### Band gap and mean nearest-neighbour distance for a set of films with (010) faces that contain oxygen

The table lists the band gap and mean nearest-neighbour distance of 15 films with (010) faces that contain oxygen, calculated with PBE in VASP 6.6.1.

```
crystal         crystal structure    film  band gap (eV)  mean nearest-neighbour distance (Å)
La2S2O(010)                  Pnma   6.1 Å          2.150                               2.5087
Ag2PdO2(010)                 Immm   9.1 Å          0.000                               2.1534
Sr2CuO3(010)                 Immm   6.0 Å          0.000                               2.1368
ZrO2(010)                  P2_1/c  10.5 Å          1.986                               2.0473
Mg2ZnO3(010)                 C2/m   4.5 Å          0.894                               2.0343
PtOsO4(010)                  Cmmm   6.4 Å          0.000                               1.9942
TaWO4(010)                   Cmmm  14.2 Å          0.000                               1.9854
TiSnO4(010)                  Cmmm  10.1 Å          1.492                               1.9843
NbWO4(010)                   Cmmm  14.2 Å          0.000                               1.9786
CuAgO2(010)                  C2/m   8.5 Å          0.000                               1.9470
MgZnO2(010)                  Cmmm  11.8 Å          0.000                               1.9336
Li2AlGaO4(010)               C2/m   7.2 Å          2.555                               1.9066
IrMoO5(010)                  Amm2   3.9 Å          0.000                               1.8685
HfSiO4(010)                  Cmmm  13.1 Å          1.639                               1.8571
Si2N2O(010)                Cmc2_1  11.1 Å          3.080                               1.6603
```

Of the crystals in the table, La2S2O(010) has the largest mean nearest-neighbour distance (2.5087 Å) and Si2N2O(010) has the smallest mean nearest-neighbour distance (1.6603 Å). No clear connection between the mean nearest-neighbour distance and the band gap can be read from this table. MgZnO2(010) and Li2AlGaO4(010) have nearly the same mean nearest-neighbour distance (1.9336 Å and 1.9066 Å), but clearly different values of band gap: 0.000 eV and 2.555 eV.